# Comparison of point defects in crystals that contain zirconium by outward shift of the neighbours and maximum shift of a host atom

The outward shift of the neighbours and maximum shift of a host atom of 10 point defects in crystals that contain zirconium follow, all computed in Quantum ESPRESSO 7.5 with PBEsol.

\begin{tabular}{lrrrr}
\hline
crystal & crystal structure & defect & mean outward shift of neighbours (Å) & max. shift of a host atom (Å) \\
\hline
SrZrN2 & R-3m & Zr-on-Sr antisite, cell of 52 atoms & -0.29 & 0.295 \\
Zr3HfO8 & Pmm2 & O vacancy (site 5 of 6), cell of 23 atoms & -0.07 & 0.100 \\
ZrO2 & P4\_2/nmc & O vacancy, cell of 23 atoms & -0.05 & 0.086 \\
Zr2Hf2C3N & R-3m & Hf-on-Zr antisite, cell of 32 atoms & -0.02 & 0.021 \\
Zr2InC & P6\_3/mmc & Zr-on-In antisite, cell of 32 atoms & 0.00 & 0.043 \\
ZrTi2N3 & I4/mmm & Zr vacancy, cell of 29 atoms & 0.07 & 0.130 \\
ZrHf2TiO8 & C2/m & O vacancy (next to 1 Hf, 1 Ti and 1 Zr), cell of 35 atoms & 0.07 & 0.138 \\
ZrTiN2 & R-3m & Ti vacancy, cell of 31 atoms & 0.09 & 0.105 \\
ZrC & rock salt & Zr vacancy, cell of 53 atoms & 0.10 & 0.101 \\
Zr2AlC & P6\_3/mmc & Zr vacancy, cell of 31 atoms & 0.13 & 0.154 \\
\hline
\end{tabular}

Of all entries, the Zr vacancy in Zr2AlC has the largest outward shift of the neighbours, 0.13 Å, and the Zr-on-Sr antisite in SrZrN2 the smallest, -0.29 Å. Sorted by outward shift of the neighbours, the crystals show no clear pattern in maximum shift of a host atom. The 3 crystals that contain titanium have a mean outward shift of the neighbours of 0.08 Å, the rest -0.03 Å.